Computed values of density of states near the Fermi level and maximum zone-centre phonon frequency without LO shift for crystals of two elements

The table lists the density of states near the Fermi level and maximum zone-centre phonon frequency without LO shift of 14 crystals of two elements, as calculated with r2SCAN in the unnamed code.

```
crystal,DOS within 0.2 eV of the Fermi level (states/eV per atom),"max. phonon at Γ, no LO shift (cm⁻¹)"
AcH2 (fluorite),0.29,940.96
LaPd3 (Cu3Au type),0.23,150.16
TiSe2 (rutile),0.14,313.00
Al3Pt (Cu3Au type),0.42,359.15
SiSn (Cm),0.03,421.44
HfSi (Cmmm),0.42,318.41
In2Se3 (C2/m),0.09,228.33
TaSi2 (I4/mmm),0.26,348.80
Ti2Ga (P6_3/mmc),1.07,304.91
Al3Ir2 (P-3m1),0.50,368.75
Mn2B (I4/mcm),0.77,637.39
CaTl (CsCl type),0.45,131.08
InAs (NiAs type),0.35,148.71
Al3Pt2 (P-3m1),0.16,359.88
```

No systematic connection is found between the density of states near the Fermi level and the maximum zone-centre phonon frequency without LO shift of the crystals listed. The maximum zone-centre phonon frequency without LO shift ranges from 131.08 cm⁻¹ for CaTl to 940.96 cm⁻¹ for AcH2.